Crystals of the Cu3Au type: calculated lattice parameters a

Calculations with PBE in VASP provided the lattice parameters a of 7 crystals of the Cu3Au type, which are listed in the table below. The mean atomic mass follows from the chemical formula, so it does not depend on the calculations.

```json
[
  {"crystal": "SrV3", "mean atomic mass (u)": 60, "a (Å)": 4.2108},
  {"crystal": "W3O", "mean atomic mass (u)": 142, "a (Å)": 3.8909},
  {"crystal": "BiSe3", "mean atomic mass (u)": 111, "a (Å)": 4.5526},
  {"crystal": "Nb3Si", "mean atomic mass (u)": 77, "a (Å)": 4.0683},
  {"crystal": "Li3H", "mean atomic mass (u)": 5, "a (Å)": 3.8562},
  {"crystal": "Ca3Ni", "mean atomic mass (u)": 45, "a (Å)": 4.8753},
  {"crystal": "Ca3F", "mean atomic mass (u)": 35, "a (Å)": 5.1739}
]
```

The largest lattice parameter a in the table belongs to Ca3F (5.1739 Å), the smallest to Li3H (3.8562 Å). No clear trend connects the mean atomic mass with the lattice parameter a among these crystals.